## Minimum direct gaps of crystals of space group Cm that contain sulfur

For 12 crystals of space group Cm that contain sulfur, the minimum direct gaps given below were obtained from PBEsol calculations performed in VASP 6.6.1. Before these calculations, all structures were relaxed with PBE. The mean atomic mass is not a result of the calculations but follows directly from the chemical formula.

```json
[
  {"crystal": "MgHgS2", "mean atomic mass (u)": 72.3, "minimum direct gap (eV)": 0.85},
  {"crystal": "ZnHgS2", "mean atomic mass (u)": 82.5, "minimum direct gap (eV)": 0.37},
  {"crystal": "GeSnTeS", "mean atomic mass (u)": 87.8, "minimum direct gap (eV)": 0.38},
  {"crystal": "Li4SiGeS6", "mean atomic mass (u)": 26.7, "minimum direct gap (eV)": 2.39},
  {"crystal": "ZnBe3TeSe2S", "mean atomic mass (u)": 51.3, "minimum direct gap (eV)": 1.63},
  {"crystal": "Cd6Te3Se2S", "mean atomic mass (u)": 103.9, "minimum direct gap (eV)": 0.19},
  {"crystal": "Mg2ZnCdS4", "mean atomic mass (u)": 44.3, "minimum direct gap (eV)": 2.10},
  {"crystal": "Ti4SN4O", "mean atomic mass (u)": 29.6, "minimum direct gap (eV)": 1.97},
  {"crystal": "CdPbS2", "mean atomic mass (u)": 95.9, "minimum direct gap (eV)": 1.33},
  {"crystal": "Ge2TeS", "mean atomic mass (u)": 76.2, "minimum direct gap (eV)": 0.64},
  {"crystal": "Zn2CdSe2S", "mean atomic mass (u)": 72.2, "minimum direct gap (eV)": 0.83},
  {"crystal": "Tl3AsSe2S", "mean atomic mass (u)": 125.4, "minimum direct gap (eV)": 0.87}
]
```

Across the table, minimum direct gap and mean atomic mass tend to run in opposite directions: crystals with a larger minimum direct gap mostly have a lower mean atomic mass. Tl3AsSe2S and ZnHgS2 depart from this tendency. Tl3AsSe2S has the larger minimum direct gap (0.87 eV against 0.37 eV), yet its mean atomic mass (125.4 u) is higher than that of ZnHgS2 (82.5 u). CdPbS2 and Ge2TeS do not follow the tendency either. The minimum direct gap of CdPbS2 (1.33 eV) is larger than that of Ge2TeS (0.64 eV), and the mean atomic mass of CdPbS2 (95.9 u) is nevertheless higher than that of Ge2TeS (76.2 u). Li4SiGeS6 has the largest minimum direct gap in the table (2.39 eV), and Cd6Te3Se2S the smallest minimum direct gap (0.19 eV).